### Point defects in crystals that contain nitrogen: distance to the site's neighbours and change in volume per atom

This table gives calculated values of the distance to the site's neighbours and change in volume per atom for 9 point defects in crystals that contain nitrogen, with every calculation done in SevenNet 0.13.0 at the SevenNet-l3i5 level.

```
crystal  crystal structure                      defect  mean distance to neighbours (Å)  change in volume (%)
TaNbN2               P-3m1                       25% S                           2.5311                 9.152
YSc2N3              I4/mmm  Pb-doped, cell of 30 atoms                           2.4769                 2.362
Nb2VN3               P-6m2                      25% Ta                           2.2123                -0.366
TiN              rock salt                     12.5% O                           2.2043                 0.632
MgGeN2              Pna2_1   O-doped, cell of 32 atoms                           2.1188                 1.954
Ti2N                rutile                     6.25% V                           2.0504                -0.825
GaAlN2                P3m1  Mn-doped, cell of 32 atoms                           2.0284                 1.189
AlN              rock salt   C-doped, cell of 32 atoms                           2.0118                -0.106
Si3N4                I-43d                     12.5% C                           1.8089                 2.427
```

At 9.152 %, the change in volume per atom of TaNbN2 with 25% S is the largest in the table, whereas Ti2N with 6.25% V has the smallest change in volume per atom, with -0.825 %. For these crystals, the change in volume per atom and the distance to the site's neighbours vary without any clear connection to each other.